### Calculated degree of spin polarisation near the Fermi level, density of states near the Fermi level and net spin moment per atom of crystals of two elements

For 7 crystals of two elements, the degree of spin polarisation near the Fermi level, density of states near the Fermi level and net spin moment per atom were calculated with revTPSS. The calculations were performed with VASP, and the results are collected in the table. The structures used here were obtained from a previous relaxation with PBE.

| crystal | degree of spin polarisation (%) | DOS within 0.2 eV of the Fermi level (states/eV per atom) | net moment per atom (μB) |
|---|---|---|---|
| MnSi (P2_13) | 72.8 | 0.5 | 0.50 |
| FeNi (C2/m) | 61.7 | 0.8 | 1.68 |
| Fe4N (P-43m) | 58.0 | 1.0 | 1.84 |
| FeSe (NiAs type) | 42.2 | 1.0 | 1.23 |
| CuRh (Pmma) | 23.2 | 1.1 | 0.42 |
| TaCo2 (cubic Laves) | 27.8 | 1.3 | 0.25 |
| NiRu (P3m1) | 10.8 | 1.5 | 0.11 |

In general, a larger net spin moment per atom is accompanied by a lower density of states near the Fermi level. This trend is not followed by Fe4N and MnSi. For Fe4N, the net spin moment per atom is 1.84 μB and the density of states near the Fermi level is 1.0 states/eV per atom, while for MnSi they are 0.50 μB and 0.5 states/eV per atom. Thus the net spin moment per atom of Fe4N is larger, but its density of states near the Fermi level is higher.